Calculated electron affinity and minimum direct gap for sheets that contain selenium

For 8 sheets that contain selenium, the table gives the electron affinity and minimum direct gap as calculated with LDA in VASP. Structures come from an earlier relaxation with rev-vdW-DF2.

| crystal | form | electron affinity (eV) | minimum direct gap (eV) |
|---|---|---|---|
| GeSe | 2 layers | 3.9 | 0.9 |
| Ge2SeS | single layer | 3.6 | 1.3 |
| Ge4Te2SeS | single layer | 4.0 | 0.7 |
| SnSe | 4 layers | 4.0 | 0.8 |
| Sc2Ge2Se5 | single layer | 5.2 | 0.9 |
| Ge4SeS3 | single layer | 3.7 | 1.2 |
| MoSe2 | 2 layers | 4.2 | 1.5 |
| CdPSe3 | 2 layers | 4.8 | 1.3 |

No clear trend connects minimum direct gap with electron affinity in this table. At 1.5 eV, the minimum direct gap of MoSe2 is the largest in the table. At 0.7 eV, that of Ge4Te2SeS is the smallest.